Crystals that contain palladium: band gaps

For 7 crystals that contain palladium, we calculated the band gaps. The calculations used mBJ and were carried out in VASP 6.6.1. A separate method, r2SCAN, was used to relax the structures first. Unlike the other columns, the mean atomic mass is not a calculated value. It is read off the formula.

```
crystal,structure,band gap (eV),mean atomic mass (u)
Ba2PdPbO4,I4/mmm,0.000,82
PdRuGe2,Pmn2_1,0.000,88
PdPtTe4,P2_1/c,0.000,135
ScPdSb,half-Heusler,0.298,91
ScPdAs,half-Heusler,0.520,75
ScPdP,half-Heusler,0.666,61
Ba3PdO4,I4/mmm,2.876,73
```

In most cases, the crystals with the higher mean atomic mass show the smaller band gap. ScPdSb and Ba2PdPbO4 break the pattern. The mean atomic mass of ScPdSb, 91 u, is higher than the 82 u of Ba2PdPbO4. Even so, its band gap is larger: 0.298 eV against 0.000 eV.